## Crystals of three elements: Poisson's ratio, shear modulus and mean nearest-neighbour distance

The table lists the Poisson's ratio, shear modulus and mean nearest-neighbour distance of 9 crystals of three elements, calculated with PET-OMat-S+D3(BJ) in UPET.

| crystal | structure | Poisson's ratio | shear modulus (GPa) | mean nearest-neighbour distance (Å) |
|---|---|---|---|---|
| Ga5As4P | Cm | 0.2555 | 39.92 | 2.4207 |
| Al5BiSb4 | R3m | 0.2761 | 27.21 | 2.6713 |
| Na2PdC2 | P-3m1 | 0.3082 | 20.93 | 1.9393 |
| Bi2Se2S | R-3m | 0.2812 | 18.52 | 2.8752 |
| ZrPt2S6 | P-31m | 0.3357 | 16.39 | 2.4212 |
| GeSn3S8 | I-42m | 0.2847 | 15.67 | 2.3510 |
| MgZnCl4 | P2/m | 0.2737 | 13.88 | 2.4789 |
| MnHgTe2 | Cm | 0.3782 | 10.65 | 2.7203 |
| KBaI3 | R-3 | 0.4039 | 2.32 | 3.4216 |

Ga5As4P has the highest shear modulus in the table, 39.92 GPa, and KBaI3 has the lowest shear modulus, 2.32 GPa. Crystals with a higher shear modulus mostly have a lower Poisson's ratio. Na2PdC2 and MgZnCl4 go against this tendency. Na2PdC2 has the higher shear modulus (20.93 GPa against 13.88 GPa), yet its Poisson's ratio is higher: 0.3082 against 0.2737.